## Screening single layers by density of states near the Fermi level and net spin moment per atom

This screening covered 6 single layers. Their density of states near the Fermi level and net spin moment per atom were computed with PBE in CP2K and are collected in the table. The structures were not relaxed with the method used for these calculations. They come from an earlier relaxation with PBE+D3(BJ).

<table>
<tr><th>crystal</th><th>DOS within 0.2 eV of the Fermi level (states/eV per atom)</th><th>net moment per atom (μB)</th></tr>
<tr><td>NbVSnS6</td><td>0.38</td><td>0.14</td></tr>
<tr><td>NbCrS4</td><td>0.35</td><td>0.17</td></tr>
<tr><td>HfVSe4</td><td>0.40</td><td>0.19</td></tr>
<tr><td>NbVAs2Br2</td><td>0.63</td><td>0.22</td></tr>
<tr><td>HfVTe2Se2</td><td>0.48</td><td>0.25</td></tr>
<tr><td>TaVTe4</td><td>0.48</td><td>0.27</td></tr>
</table>

TaVTe4 has the largest net spin moment per atom in the set, at 0.27 μB, while the smallest net spin moment per atom belongs to NbVSnS6, at 0.14 μB. There is a general trend for the net spin moment per atom and the density of states near the Fermi level to rise together, although it does not hold for every crystal. Compare TaVTe4 and NbVAs2Br2. The net spin moment per atom of TaVTe4 (0.27 μB) is larger than that of NbVAs2Br2 (0.22 μB), but the density of states near the Fermi level of TaVTe4 (0.48 states/eV per atom) is lower than that of NbVAs2Br2 (0.63 states/eV per atom). If we split the table into crystals that contain niobium and those that do not, the 3 in the first group have a mean net spin moment per atom of 0.18 μB and the rest a mean of 0.24 μB.